# Calculated values for crystals of space group C2/m, maximum atomic spin moment and density of states near the Fermi level

The following table gives calculated maximum atomic spin moment and density of states near the Fermi level for 8 crystals of space group C2/m. The calculations used r2SCAN and were carried out in VASP. Before these calculations, all structures had been relaxed with PBE.

```
crystal	max. spin moment of an atom (μB)	DOS within 0.2 eV of the Fermi level (states/eV per atom)
LuAg2RuO4	0.826	0.248
Mg2FeB6	2.792	0.277
FeRuSb2O6	3.878	0.337
Nb3Cr2N5	2.824	0.382
Fe3CoPt4	3.313	0.495
Al3Co2Cu	1.189	0.596
Co3Ru	1.959	0.724
CoPd	2.149	0.886
```

There is no clear connection here between maximum atomic spin moment and density of states near the Fermi level. The density of states near the Fermi level spans a range from 0.248 states/eV per atom for LuAg2RuO4 up to 0.886 states/eV per atom for CoPd.